The following table contains 7 sheets that contain selenium. For each, the ionisation energy, band gap and electron affinity were computed with PBEsol+D3(BJ) in GPAW 26.7.0. The geometries were taken from an earlier relaxation carried out with PBE+D3(BJ).

<table>
<tr><th>crystal</th><th>form</th><th>ionisation energy (eV)</th><th>band gap (eV)</th><th>electron affinity (eV)</th></tr>
<tr><td>GaSe</td><td>4 layers</td><td>5.00</td><td>1.054</td><td>3.947</td></tr>
<tr><td>GaInSe2</td><td>4 layers</td><td>5.14</td><td>0.597</td><td>4.540</td></tr>
<tr><td>Sb4Se3S3</td><td>single layer</td><td>5.58</td><td>0.530</td><td>5.047</td></tr>
<tr><td>Bi2Se2S</td><td>parallel, Se over S</td><td>5.46</td><td>0.526</td><td>4.933</td></tr>
<tr><td>InSe</td><td>parallel, Se over Se</td><td>5.58</td><td>1.160</td><td>4.420</td></tr>
<tr><td>GeAsSe</td><td>3 layers</td><td>5.30</td><td>1.501</td><td>3.798</td></tr>
<tr><td>SnSe2</td><td>single layer</td><td>5.99</td><td>0.715</td><td>5.279</td></tr>
</table>

- At the two ends of the range in ionisation energy are GaSe, with 5.00 eV, and SnSe2, with 5.99 eV.
- In general, the electron affinity is larger where the ionisation energy is higher, with some exceptions.
- The tendency does not hold for InSe and Bi2Se2S: with 5.58 eV the ionisation energy of InSe is higher than the 5.46 eV of Bi2Se2S, while the electron affinity of InSe, 4.420 eV, is smaller than that of Bi2Se2S, 4.933 eV.